The bulk modulus, volume per atom and Debye temperature of crystals that contain oxygen

For 14 crystals that contain oxygen, the bulk modulus, volume per atom and Debye temperature were calculated with SevenNet-0, using SevenNet. The table collects the results.

```
crystal       structure  bulk modulus (GPa)  volume per atom (Å³)  elastic Debye temperature (K)
Bi4TeSeO4          Cmmm                  70                  19.9                          219.5
Sr2TiPbO6        P4/mmm                 130                  14.0                          475.5
BaLaAlO4           I4mm                 121                  13.9                          420.5
ScFeBiSbO6           R3                  52                  13.7                          302.8
Sc3InO6              Pm                 151                  12.9                          454.8
Y4TaNb2SbO16         C2                 138                  12.7                          443.1
MgHfTiO5           Amm2                 149                  12.6                          473.3
BaSr2Ti3O9        P-3m1                 164                  12.6                          612.5
GaInO3              R3c                 153                  11.5                          439.2
Nb2CO              Imm2                 254                  11.5                          494.1
HfSi2SnO8         I-4m2                 202                  11.1                          581.5
LiGe2BiO6        P4/mmm                 168                  11.0                          539.4
TaNbAl2O8          Immm                 206                  10.6                          628.9
MoSiO4             Cmmm                 234                   9.8                          610.8
```

There is a tendency for the volume per atom to be smaller in crystals whose bulk modulus is higher. Nb2CO and LiGe2BiO6 go against the tendency. With 254 GPa against 168 GPa, the bulk modulus of Nb2CO is higher, while its volume per atom, 11.5 Å³, is larger than that of LiGe2BiO6, 11.0 Å³. The largest volume per atom belongs to Bi4TeSeO4 (19.9 Å³), the smallest volume per atom to MoSiO4 (9.8 Å³).